Here we look at 13 crystals with the rock-salt structure. Their density and lattice parameter a were calculated with MACE-MPA-0 in MACE 0.3.16 and are given in the table.

| crystal | density (g/cm³) | a (Å) |
|---|---|---|
| CsI | 3.71 | 7.7478 |
| CsBr | 3.58 | 7.3383 |
| TlI | 6.04 | 7.1415 |
| CsCl | 3.20 | 7.0454 |
| InTe | 6.45 | 6.2960 |
| CsF | 4.46 | 6.0937 |
| PrP | 5.43 | 5.9472 |
| AgBr | 6.22 | 5.8518 |
| TlF | 8.11 | 5.6771 |
| SmS | 6.65 | 5.6700 |
| PdS | 7.08 | 5.0642 |
| RuSi | 7.33 | 4.8912 |
| TaO | 14.75 | 4.4599 |

The highest density belongs to TaO (14.75 g/cm³). The lowest density belongs to CsCl (3.20 g/cm³). As a rule of thumb for this table, the lattice parameter a is smaller in crystals whose density is higher. The tendency does not hold everywhere. Compare CsI and CsCl: the density is 3.71 g/cm³ for CsI and 3.20 g/cm³ for CsCl, while the lattice parameter a is 7.7478 Å for CsI and 7.0454 Å for CsCl, so the lattice parameter a of CsI is larger. Among the crystals that contain caesium, 4 in all, the mean density is 3.74 g/cm³, while the remaining crystals average 7.56 g/cm³.